The table below lists the ionisation energy and minimum direct gap of 9 films that contain phosphorus, calculated with AM05 in SIESTA. The crystal structures were relaxed beforehand with r2SCAN.

| crystal | crystal structure | film | ionisation energy (eV) | minimum direct gap (eV) |
|---|---|---|---|---|
| OsP2(010) | Pnnm | 17.7 Å | 5.33 | 0.62 |
| BP(110) | zinc blende | 11.2 Å | 5.43 | 1.03 |
| ZnSiAsP(010) | Cc | 11.6 Å | 5.21 | 1.09 |
| Ga2InP3(10-10) | P6_3mc | 10.2 Å | 4.87 | 1.12 |
| BaZn2P2(100) | I4/mmm | 4.0 Å | 3.31 | 1.23 |
| Al4GaAsP4(11-20) | R3m | 7.8 Å | 5.36 | 1.49 |
| AlGa4P5(11-20) | R3m | 3.8 Å | 5.56 | 2.16 |
| Ca2PI(11-20) | R-3m | 4.3 Å | 3.53 | 2.18 |
| Al2InPN2(11-20) | P3m1 | 3.5 Å | 5.60 | 2.29 |

Of the crystals listed, Al2InPN2(11-20) has the highest ionisation energy (5.60 eV) and BaZn2P2(100) the lowest (3.31 eV). There is no obvious connection between the ionisation energy and the minimum direct gap of these crystals.